This table gives calculated values of the minimum optical phonon frequency, maximum zone-centre phonon frequency without LO shift and density for 10 crystals that contain silicon, obtained with LDA in VASP 6.6.1.

```
crystal       structure  min. optical phonon at Γ (cm⁻¹)  max. phonon at Γ, no LO shift (cm⁻¹)  density (g/cm³)
SiGe2              P3m1                             61.3                                   404              4.4
Si4SnC5             R3m                            100.6                                   931              4.3
SiGe2Sn           P-4m2                             54.0                                   373              5.0
Si5Ge             I-4m2                            107.9                                   498              2.9
Mg2SiGeN4            Pc                            183.7                                   887              3.9
Si2Ge3Sn          I-4m2                             58.1                                   388              4.7
NiPdSi     half-Heusler                            216.7                                   300              7.8
ZnPt5Si          P4/mmm                             62.0                                   393             17.2
TiTaSi2            Pmm2                            112.6                                   428              8.0
SiGe2             I-4m2                             80.0                                   403              4.4
```

Of the crystals listed, ZnPt5Si has the highest density, 17.2 g/cm³, and Si5Ge has the lowest, 2.9 g/cm³. Crystals with a higher density tend to have a lower maximum zone-centre phonon frequency without LO shift. Compare TiTaSi2 (density 8.0 g/cm³, maximum zone-centre phonon frequency without LO shift 428 cm⁻¹) with Si2Ge3Sn (density 4.7 g/cm³, maximum zone-centre phonon frequency without LO shift 388 cm⁻¹). The density is higher for TiTaSi2, but the maximum zone-centre phonon frequency without LO shift is higher, contrary to the tendency. Of the crystals in the table, 6 contain germanium. Their mean density is 4.2 g/cm³, against 9.3 g/cm³ for the remaining crystals.